## Calculated density of states near the Fermi level and work function of films with (111) faces

I ran r2SCAN calculations in VASP for 12 films with (111) faces, and the table below gives the density of states near the Fermi level and work function that came out of them. I should add that the structures used here had already been relaxed with PBEsol.

| crystal | crystal structure | film | DOS within 0.2 eV of the Fermi level (states/eV per atom) | work function (eV) |
|---|---|---|---|---|
| In2Au(111) | antifluorite | 7.5 Å | 0.4 | 4.020 |
| TiPt3(111) | – | 9 Å, Pt at the surface | 0.5 | 5.301 |
| IrSn2(111) | fluorite | 7.3 Å | 0.5 | 4.551 |
| CaCd3(111) | Cu3Au type | 10.5 Å | 0.6 | 3.330 |
| MnCr6(111) | – | 11 Å, Mn at the surface | 0.7 | 4.462 |
| FePt3(111) | Cu3Au type | 6.7 Å | 0.8 | 5.310 |
| Mg3Sc(111) | – | 8 Å, Mg at the surface | 0.8 | 3.748 |
| ScIr3(111) | Cu3Au type | 6.7 Å | 0.9 | 4.604 |
| HfIr3(111) | Cu3Au type | 9.1 Å | 1.0 | 4.815 |
| ZrHfIr6(111) | – | 9 Å, Zr at the surface | 1.0 | 4.763 |
| Sc3Sn(111) | Cu3Au type | 10.3 Å | 1.7 | 3.747 |
| Pd(111) | fcc | 11.2 Å | 2.1 | 5.248 |

In this set of crystals, knowing the density of states near the Fermi level tells you little about the work function. Pd(111) comes out with the highest density of states near the Fermi level in the table (2.1 states/eV per atom), and In2Au(111) with the lowest density of states near the Fermi level (0.4 states/eV per atom).